Crystals of space group R3m: density, mean nearest-neighbour distance and band gap

This table gives calculated density, mean nearest-neighbour distance and band gap for 7 crystals of space group R3m. The method is RPBE, and the calculations were done in VASP. The mean atomic mass comes from the formula alone, not from the calculations.

```
crystal  mean atomic mass (u)  density (g/cm³)  mean nearest-neighbour distance (Å)  band gap (eV)
GaInSb2                 107.0            5.157                                 2.77          0.000
In2SbAs                 106.6            5.172                                 2.76          0.000
Ga2SbAs                  84.0            5.029                                 2.57          0.000
Al2SbAs                  62.7            3.792                                 2.56          0.378
Al2SbP                   51.7            3.325                                 2.48          0.353
B2SbAs                   54.6            5.482                                 2.15          0.767
ZnSiN2                   30.4            4.574                                 1.80          0.507
```

GaInSb2 has the largest mean nearest-neighbour distance in the table, 2.77 Å. The smallest mean nearest-neighbour distance belongs to ZnSiN2, at 1.80 Å. In most pairs of crystals, the one with the larger mean nearest-neighbour distance also has the higher mean atomic mass. Not every crystal fits. Al2SbP has the larger mean nearest-neighbour distance (2.48 Å, against 2.15 Å for B2SbAs) but the lower mean atomic mass (51.7 u, against 54.6 u). The mean nearest-neighbour distance grows steadily along B2SbAs 2.15 Å, Al2SbAs 2.56 Å, Ga2SbAs 2.57 Å, In2SbAs 2.76 Å, where one element moves down its group. Volumes calculated with RPBE tend to be slightly larger than measured ones. Densities therefore come out slightly too low.